We calculate the band gaps of 16 crystals of space group C2/m. We use optB88-vdW and run the calculations in VASP. The table below shows the results. The crystal structures come from an earlier relaxation with PBE. Mean atomic mass is a property of the formula. It is not an output of the calculations.

| crystal | mean atomic mass (u) | band gap (eV) |
|---|---|---|
| Hf5As5O2 | 108.25 | 0.000 |
| Hf5N5O2 | 82.87 | 0.000 |
| La2AlRuO6 | 50.19 | 0.000 |
| AuSbS2 | 95.71 | 0.000 |
| Al6Co | 31.55 | 0.000 |
| Hf2CN | 95.75 | 0.000 |
| AlAg | 67.43 | 0.000 |
| AgAu3S2 | 127.15 | 0.190 |
| La2AlNiO6 | 45.95 | 0.218 |
| NaAuBr3 | 91.93 | 0.367 |
| Sc5InN6 | 35.30 | 0.576 |
| AlGa6N7 | 38.81 | 0.685 |
| MgSnO3 | 38.20 | 1.976 |
| MgGeO3 | 28.99 | 2.694 |
| Al2O3 | 20.39 | 4.506 |
| MgSiO3 | 20.08 | 4.555 |

As a rule, a higher mean atomic mass comes with a smaller band gap. The rule is a tendency, not a law. An exception is NaAuBr3 against Al6Co. Its mean atomic mass is higher (91.93 u against 31.55 u), yet its band gap is larger (0.367 eV against 0.000 eV). The mean band gap is 3.075 eV for the 3 crystals that contain magnesium and 0.503 eV for all others. Replace one element by the next one down its group: MgSiO3 4.555 eV, MgGeO3 2.694 eV, MgSnO3 1.976 eV. The band gap decreases at each step.